Survey of density of states near the Fermi level, Poisson's ratio and longitudinal speed of sound across crystals that contain silicon

Listed below are the density of states near the Fermi level, Poisson's ratio and longitudinal speed of sound of 13 crystals that contain silicon, as obtained from calculations at the PBEsol level with the unnamed code. The mean atomic mass given in the table is not a calculated quantity. It follows directly from the chemical formula.

| crystal | structure | DOS within 0.2 eV of the Fermi level (states/eV per atom) | mean atomic mass (u) | Poisson's ratio | longitudinal speed of sound (km/s) |
|---|---|---|---|---|---|
| Ti3TaSi4 | Pmm2 | 0.5 | 55 | 0.255 | 6.790 |
| MoSi3C4 | P3m1 | 0.2 | 29 | 0.238 | 9.767 |
| TaNi2Si2 | I4/mmm | 0.5 | 71 | 0.330 | 5.938 |
| Pd6SiGe2 | P-62m | 0.2 | 90 | 0.367 | 5.008 |
| CoSi2 | fluorite | 0.3 | 38 | 0.333 | 7.568 |
| Ti3NbSi4 | Pmm2 | 0.5 | 44 | 0.260 | 7.476 |
| VSiC2 | R3m | 0.5 | 26 | 0.306 | 9.249 |
| Ti3TaSi2Ge2 | Pmmm | 0.6 | 66 | 0.327 | 5.527 |
| Ti3NbSi2Ge2 | Pmmm | 0.6 | 55 | 0.351 | 5.834 |
| Ti3WSi2Ge2 | Pmmm | 0.6 | 66 | 0.324 | 5.657 |
| Ti6SiGe2 | P-62m | 0.5 | 51 | 0.260 | 6.855 |
| Pt6SiGe2 | P-62m | 0.2 | 149 | 0.401 | 4.096 |
| Ti3MoSi2 | P-3m1 | 0.7 | 49 | 0.362 | 6.587 |

The highest longitudinal speed of sound in the table belongs to MoSi3C4, with 9.767 km/s. At the other end of the range lies Pt6SiGe2, with 4.096 km/s. For most pairs of crystals in the table, the one with the higher mean atomic mass has the lower longitudinal speed of sound. An exception is TaNi2Si2. Its mean atomic mass (71 u) is higher than that of Ti3TaSi2Ge2 (66 u), yet its longitudinal speed of sound, 5.938 km/s, is higher than the 5.527 km/s of Ti3TaSi2Ge2. The mean longitudinal speed of sound is 5.496 km/s for the 6 entries that contain germanium and 7.625 km/s for all other entries.